**Band gaps across crystals that contain magnesium**

For 13 crystals that contain magnesium, band gaps were calculated with HSE06@PBE in GPAW and are tabulated below. Before these calculations, each structure was relaxed with PBEsol. Mean atomic masses derive from the chemical formulas, not from the calculations.

```
crystal              band gap (eV)  mean atomic mass (u)
MgZn2S3 (C222_1)               3.7                 41.87
MgCd3Sn4O8 (P3m1)              0.9                 60.27
MgZn2Cd2O5 (Cm)                2.0                 45.99
MgGa4CdO8 (R3m)                3.0                 38.83
Mg4Te3S (Pm-3m)                1.2                 64.01
MgTe (zinc blende)             3.2                 75.95
MgCd3TeSe2S (Pm)               1.7                 84.89
MgHF (half-Heusler)            5.7                 14.77
MgGaInO4 (R3m)                 3.6                 38.98
MgZn7S8 (Pm)                   3.5                 46.15
MgCdTe2 (I-42d)                2.3                 97.98
Mg8Se5S3 (I4/mmm)              2.9                 42.84
MgAl4CdO8 (F-43m)              5.3                 26.62
```

Among these crystals, MgHF shows the largest band gap and MgCd3Sn4O8 the smallest, with 5.7 eV and 0.9 eV. Where the band gap is larger, the mean atomic mass is usually lower. One departure: MgTe exceeds MgZn2Cd2O5 in band gap (3.2 eV against 2.0 eV), while its mean atomic mass of 75.95 u is higher than the 45.99 u of MgZn2Cd2O5. A mean band gap of 2.1 eV holds for the 4 crystals that contain tellurium, compared with 3.4 eV for the others.